Using PET-OMAD-S in UPET, we obtained the heat capacity at 300 K, elastic constant C11, Young's modulus and basal-plane thermal expansion coefficient at 300 K of 9 crystals of space group P3m1. The table shows them.

| crystal | isobaric heat capacity at 300 K (J/(K·mol of atoms)) | C11 (GPa) | Young's modulus (GPa) | basal-plane thermal expansion coefficient at 300 K (×10⁻⁶/K) |
|---|---|---|---|---|
| Al2SbAs | 22.58 | 96.9 | 75 | 7 |
| YScN2 | 19.79 | 193.2 | 142 | 9 |
| B2PN | 13.47 | 378.6 | 387 | 5 |
| MgCdSeS | 23.14 | 73.7 | 39 | 1 |
| Ga2InP3 | 22.29 | 125.8 | 94 | 4 |
| Al3Sb2P | 22.29 | 102.1 | 76 | 2 |
| SiSn | 22.49 | 99.8 | 72 | 3 |
| BaGaGeH | 20.13 | 104.5 | 75 | 8 |
| Al2GaSb2P | 22.67 | 102.2 | 76 | 4 |

The elastic constant C11 largely follows the Young's modulus. Crystals with a higher Young's modulus mostly show a higher elastic constant C11. Compare Al3Sb2P with BaGaGeH. The Young's modulus of Al3Sb2P is higher, at 76 GPa against 75 GPa. But its elastic constant C11 is lower, at 102.1 GPa against 104.5 GPa. B2PN has the highest Young's modulus, 387 GPa. MgCdSeS has the lowest Young's modulus, 39 GPa.